This brief records the work function and density of states near the Fermi level calculated for 12 films that contain selenium. All values came from r2SCAN calculations run in the unnamed code.

| crystal | crystal structure | film | work function (eV) | DOS within 0.2 eV of the Fermi level (states/eV per atom) |
|---|---|---|---|---|
| Cd2TeSe(110) | – | 8 Å, Te at the surface | 4.758 | 0.23 |
| Sc5As4Se(110) | I4/m | 18.1 Å | 3.760 | 0.24 |
| CdSe(110) | rock salt | 6.0 Å | 5.018 | 0.27 |
| PdSe2(001) | Pa-3 | 12.7 Å | 5.007 | 0.39 |
| Cu3SbSe4(100) | I-42m | 5.6 Å | 5.343 | 0.46 |
| Pd3Te4Se2(10-10) | – | 11 Å, Se at the surface | 5.372 | 0.47 |
| Ti3Ir3Se2O10(100) | – | 10 Å, Se at the surface | 6.085 | 0.53 |
| InAgSe2(100) | P4/nmm | 5.9 Å | 4.877 | 0.59 |
| Ni3Se4(001) | C2/m | 15.8 Å | 5.391 | 0.63 |
| TiSe(001) | Pnma | 9.4 Å | 3.980 | 0.76 |
| KNi2Se2(100) | I4/mmm | 3.9 Å | 4.445 | 0.76 |
| Cu2TeSe(110) | – | 8 Å, Te at the surface | 5.261 | 1.26 |

Ti3Ir3Se2O10(100) had the largest work function, at 6.085 eV, and Sc5As4Se(110) the smallest, at 3.760 eV. The density of states near the Fermi level and the work function showed no evident connection across these crystals.